**Table of point defects in crystals that contain gallium with their substitution energy and change in volume per atom**

Calculations with PET-OMat-S, run in UPET 0.3.1, provide the substitution energy and change in volume per atom of the 9 point defects in crystals that contain gallium in the table below.

| crystal | crystal structure | defect | substitution energy (eV) | change in volume (%) |
|---|---|---|---|---|
| Al6Ga | R-3m | Pb-doped, cell of 28 atoms | 1.48 | 4.285 |
| Li2AlGaO4 | C2/m | Cd-doped, cell of 32 atoms | 4.45 | 4.281 |
| Ti2GaC | P6_3/mmc | B-doped, cell of 32 atoms | 1.33 | 0.965 |
| Ga3In3Sb2As4 | P3m1 | Te-doped, cell of 36 atoms | -0.15 | 0.762 |
| GaAl3N4 | P3m1 | Zn-doped, cell of 32 atoms | 2.07 | 0.624 |
| Ga4As3P | P-43m | Ge-doped, cell of 32 atoms | 0.99 | 0.446 |
| GaP | wurtzite | Zn-doped, +0.75% biaxial strain in the (0001) plane, cell of 36 atoms | 0.51 | -0.004 |
| Al2GaInO6 | Cm | Sn-doped, cell of 40 atoms | 0.45 | -0.212 |
| Nb3Ga | Pm-3n | Si-doped, cell of 32 atoms | -0.75 | -0.394 |

Of all entries, Pb-doped Al6Ga has the largest change in volume per atom, at 4.285 %, and Si-doped Nb3Ga the smallest change in volume per atom, at -0.394 %. As a rule, the substitution energy is higher where the change in volume per atom is larger. Compare B-doped Ti2GaC with Zn-doped GaAl3N4: the change in volume per atom is 0.965 % for B-doped Ti2GaC and 0.624 % for Zn-doped GaAl3N4, while the substitution energy is 1.33 eV and 2.07 eV. So the crystal with the larger change in volume per atom here has the lower substitution energy. The comparison of Te-doped Ga3In3Sb2As4 with Ge-doped Ga4As3P shows the same kind of departure. With 0.762 % against 0.446 %, Te-doped Ga3In3Sb2As4 has the larger change in volume per atom, but its substitution energy of -0.15 eV is lower than that of Ge-doped Ga4As3P, which is 0.99 eV. Pb-doped Al6Ga and Cd-doped Li2AlGaO4 have nearly the same change in volume per atom (4.285 % and 4.281 %) but clearly different substitution energies (1.48 eV and 4.45 eV). The mean change in volume per atom is 2.244 % among the 4 crystals that contain aluminium, compared with 0.355 % among the others. The calculations treat the defects as neutral and take the pure elements as the source and sink of exchanged atoms.